## Calculated gap between filled and empty levels, change in volume per atom and distance to the site's neighbours of point defects in crystals that contain oxygen

For each of 8 point defects in crystals that contain oxygen, the table gives the gap between filled and empty levels, change in volume per atom and distance to the site's neighbours as calculated with HISS in the unnamed code.

```
crystal    crystal structure                      defect  gap between filled and empty levels (eV)  change in volume (%)  mean distance to neighbours (Å)
TiO2                I4_1/amd                      10% Pd                                     4.193                  0.20                            1.954
Sr2TiO4               I4/mmm                    2.78% Se                                     3.631                  2.45                            2.519
Ga2O3                   C2/m                    8.33% Ni                                     3.318                 -0.66                            1.956
InGaZnO4                 R3m  As-doped, cell of 28 atoms                                     3.105                  1.26                            2.252
Ba2LaRuO6                P-1   N-doped, cell of 40 atoms                                     2.695                  0.53                            1.615
SrTiO3                I4/mcm  Re-doped, cell of 40 atoms                                     2.222                  0.84                            1.982
YAlO3                   Pnma  Zn-doped, cell of 40 atoms                                     1.327                  1.61                            1.994
YTaO4                   P2/c  Sr-doped, cell of 24 atoms                                     0.000                  4.40                            2.525
```

No crystal in the table exceeds Sr-doped YTaO4 in distance to the site's neighbours (2.525 Å), and none falls below N-doped Ba2LaRuO6 (1.615 Å). The table shows a broad positive relation between distance to the site's neighbours and change in volume per atom: a larger distance to the site's neighbours usually accompanies a larger change in volume per atom. An exception is Ga2O3 with 8.33% Ni: its distance to the site's neighbours is larger than that of N-doped Ba2LaRuO6 (1.956 Å against 1.615 Å), yet its change in volume per atom is smaller (-0.66 % against 0.53 %).